Crystals that contain boron: mean nearest-neighbour distance, density and formation energy

Listed are 18 crystals that contain boron together with their mean nearest-neighbour distance, density and formation energy. The numbers come from calculations with PET-OMat-S, run in UPET.

```
crystal            mean nearest-neighbour distance (Å)  density (g/cm³)  formation energy (eV/atom)
Al3BN4 (P3m1)                                     1.77            3.218                      −1.172
ZrTiNb2B8 (Cmmm)                                  2.00            6.061                      −0.859
AlBPN (R3m)                                       1.78            2.954                      −0.785
AlGaB2N4 (Pm)                                     1.65            4.218                      −0.722
ZrWB4 (P-6m2)                                     1.98            8.716                      −0.472
NdB6 (Pm-3m)                                      1.85            4.916                      −0.469
LaNi2B2C (I4/mmm)                                 1.90            6.853                      −0.460
RhB (NiAs type)                                   2.14            9.217                      −0.371
YScB2N4 (P2/m)                                    1.86            4.324                      −0.357
Rh5B4 (P6_3/mmc)                                  2.14            9.421                      −0.346
Fe2WB4 (Immm)                                     1.94            9.664                      −0.338
Co3AlB (Pm-3m)                                    2.04            6.691                      −0.268
CrCoB8 (C2/m)                                     1.78            4.419                      −0.142
GaBP2 (P3m1)                                      2.09            3.694                      −0.139
CoRuB (Fmmm)                                      2.23            9.339                      −0.132
Pt5B4 (P6_3/mmc)                                  2.17           15.864                      −0.069
MnNiB2P2 (Pm)                                     2.01            5.103                      −0.044
B3Sb2As (I-4m2)                                   2.20            5.752                       0.303
```

Of all entries, B3Sb2As has the highest formation energy (0.303 eV/atom) and Al3BN4 has the lowest formation energy (−1.172 eV/atom). Looking down the table, you will see that a higher formation energy mostly comes with a larger mean nearest-neighbour distance, although not in every case. ZrTiNb2B8 runs against this trend. Its mean nearest-neighbour distance is larger than that of CrCoB8 (2.00 Å against 1.78 Å), yet its formation energy is lower (−0.859 eV/atom against −0.142 eV/atom).